Each row holds one of 14 crystals of space group R3m. The columns give volume per atom and density. The values come from calculations with PET-OMAD-S in UPET.

```
crystal      volume per atom (Å³)  density (g/cm³)
Cd5Te4S                     32.21             5.69
AlIn4Sb4As                  32.16             5.41
Al2Ga3Sb5                   28.76             5.03
In5As4P                     27.67             5.43
NbAu3Se3S                   26.84             7.37
Al2GaIn2As5                 24.96             4.84
Ga2In5As6N                  24.73             5.65
CdZnS2                      21.89             4.59
Ga7As3P4                    21.18             4.68
BePbP2                      20.63             5.60
RbIO3                       17.81             4.86
BaSr2TiWO8                  15.53             5.53
YSc3Ga3N7                   10.84             5.81
MgAlGaO4                    10.36             4.24
```

Sorting the table by the volume per atom does not bring the densities into any clear order. The mean atomic mass, in u, is divided by the volume per atom, in Å³. The factor 1.6605 converts the result to g/cm³. This quotient is the density.